Crystals of space group Imm2 and their formation energy, density, effective electron mass and minimum direct gap

Calculations with PBEsol in the unnamed code provided the formation energy, density, effective electron mass and minimum direct gap for the 16 crystals of space group Imm2 in the following table.

```
crystal	formation energy (eV/atom)	density (g/cm³)	electron mass (mₑ)	minimum direct gap (eV)
LuYSc2O6	-3.54	6.118	0.580	3.4
SrHfAl2O6	-3.14	6.738	1.108	4.0
BaHf2PbO6	-3.00	9.275	0.406	3.9
MgSiO3	-2.69	3.853	0.374	4.6
SrHfGa2O6	-2.53	7.469	0.467	3.1
CdSiO3	-2.00	6.414	0.281	1.6
KYPdO3	-1.93	5.718	0.474	0.9
Ba3In2Se3O3	-1.62	5.642	0.325	0.5
Zn2CdWO6	-1.46	5.813	0.426	1.4
TaNbN2	-1.31	11.766	0.456	0.6
ScGa2N3	-0.90	5.100	0.299	2.6
Sc2Al2Ga2InN7	-0.87	5.790	0.519	1.4
Zr3Ge3N8	-0.70	5.902	0.265	1.2
Mg2Zn2CdTe5	-0.55	4.940	0.114	1.4
Ga5As4P	-0.33	5.101	0.041	0.7
Al3Sb2P	-0.24	3.797	0.358	0.8
```

Among these crystals, the largest minimum direct gap belongs to MgSiO3, at 4.6 eV, and the smallest to Ba3In2Se3O3, at 0.5 eV. In general, a larger minimum direct gap goes with a lower formation energy in this table, though not in every case.

For Mg2Zn2CdTe5 and Ba3In2Se3O3, the tendency is reversed. Although Mg2Zn2CdTe5 has the larger minimum direct gap (1.4 eV against 0.5 eV), its formation energy of -0.55 eV/atom is higher than that of Ba3In2Se3O3, -1.62 eV/atom. Averaged over the 3 crystals that contain hafnium, the minimum direct gap is 3.7 eV, compared with 1.6 eV for the rest.